**Films with (11-20) faces and their minimum direct gap, ionisation energy and electron affinity**

The table below lists the minimum direct gap, ionisation energy and electron affinity of 9 films with (11-20) faces, as calculated with PBE in CP2K. All calculations start from geometries that had been relaxed with r2SCAN.

| crystal | crystal structure | film | minimum direct gap (eV) | ionisation energy (eV) | electron affinity (eV) |
|---|---|---|---|---|---|
| MgCdS2(11-20) | R-3m | 3.8 Å | 1.58 | 5.731 | 4.154 |
| Hg5Te2S3(11-20) | R3m | 8.8 Å | 1.04 | 5.174 | 4.130 |
| HgSe(11-20) | wurtzite | 4.4 Å | 1.53 | 5.496 | 3.961 |
| GaIn2Sb2As(11-20) | P3m1 | 8.8 Å | 0.80 | 4.634 | 3.874 |
| AlGa2Sb3(11-20) | P3m1 | 4.4 Å | 1.36 | 4.981 | 3.829 |
| GaInSb2(11-20) | R3m | 4.5 Å | 1.34 | 4.873 | 3.815 |
| SrAgAs(11-20) | P6_3/mmc | 8.9 Å | 0.23 | 3.659 | 3.433 |
| LuYO3(11-20) | P3m1 | 5.5 Å | 2.36 | 3.788 | 1.595 |
| LaYO3(11-20) | P-3m1 | 7.5 Å | 2.81 | 4.064 | 1.272 |

As a rule, those crystals whose ionisation energy is higher also have an electron affinity that is larger. Not every pair follows the trend. LaYO3(11-20), whose ionisation energy is higher than that of SrAgAs(11-20) (4.064 eV versus 3.659 eV), has an electron affinity of 1.272 eV, which is smaller than the 3.433 eV found for SrAgAs(11-20).